The following table collects calculated lattice parameter a, formation energy and density for 11 crystals with the rock-salt structure. We obtain them with PET-OMat-S in UPET. The formula alone fixes the mean atomic mass, so this column does not depend on the calculations.

| crystal | a (Å) | mean atomic mass (u) | formation energy (eV/atom) | density (g/cm³) |
|---|---|---|---|---|
| GeSb | 5.8293 | 97 | 0.1471 | 6.5 |
| PtS | 5.0570 | 114 | 0.0643 | 11.7 |
| InAu | 5.7634 | 156 | -0.1896 | 10.8 |
| LiH | 3.9965 | 4 | -0.4363 | 0.8 |
| NaI | 6.5386 | 75 | -1.3770 | 3.6 |
| LaTe | 6.4832 | 133 | -1.5988 | 6.5 |
| HfN | 4.5339 | 96 | -1.8055 | 13.7 |
| SrSe | 6.3046 | 83 | -2.0635 | 4.4 |
| BaS | 6.4578 | 85 | -2.0890 | 4.2 |
| SrS | 6.0625 | 60 | -2.1563 | 3.6 |
| CaS | 5.7165 | 36 | -2.1601 | 2.6 |

The density ranges from 0.8 g/cm³ for LiH to 13.7 g/cm³ for HfN. When we move to crystals whose mean atomic mass is higher, the density mostly becomes higher too. LaTe runs against this tendency: its mean atomic mass is higher than that of HfN (133 u against 96 u), yet its density is lower (6.5 g/cm³ against 13.7 g/cm³). Although the atoms of LaTe are heavier, it is the less dense of the two, because they take up more room: 34.1 Å³ per atom against 11.6 Å³ for HfN. Each step down the group raises the density, as the series CaS 2.6 g/cm³, SrS 3.6 g/cm³, BaS 4.2 g/cm³ shows. A similar mean atomic mass, 97 u for GeSb and 96 u for HfN, does not bring a similar density. The values are 6.5 g/cm³ and 13.7 g/cm³.